**Crystals of space group P4/mmm: volume per atom and c-axis phonon-limited resistivity at 300 K**

The numbers below are calculated, not measured. They give volume per atom and c-axis phonon-limited resistivity at 300 K for 8 crystals of space group P4/mmm, from PBEsol runs in the unnamed code.

```
crystal,volume per atom (Å³),c-axis phonon-limited resistivity at 300 K (μΩ cm)
HfTiGe2,18.23,43
Nb3Al5,16.07,83
Ti2Al5W,15.36,53
TiMo7,15.28,7
IrW,14.72,8
Pt3Rh,14.65,11
Co2RuMo,12.05,9
AlNi2Cu,11.14,6
```

If you sort by c-axis phonon-limited resistivity at 300 K, the volume per atom mostly rises along with it. A higher c-axis phonon-limited resistivity at 300 K tends to mean a larger volume per atom. Pt3Rh and TiMo7 go against this. Pt3Rh has the higher c-axis phonon-limited resistivity at 300 K of the two (11 μΩ cm against 7 μΩ cm), but its volume per atom is smaller: 14.65 Å³ against 15.28 Å³. The mean volume per atom is 16.29 Å³ for the 3 crystals that contain titanium. For all others it is 13.73 Å³. For volume per atom, HfTiGe2 is at the top with 18.23 Å³. AlNi2Cu is at the bottom with 11.14 Å³.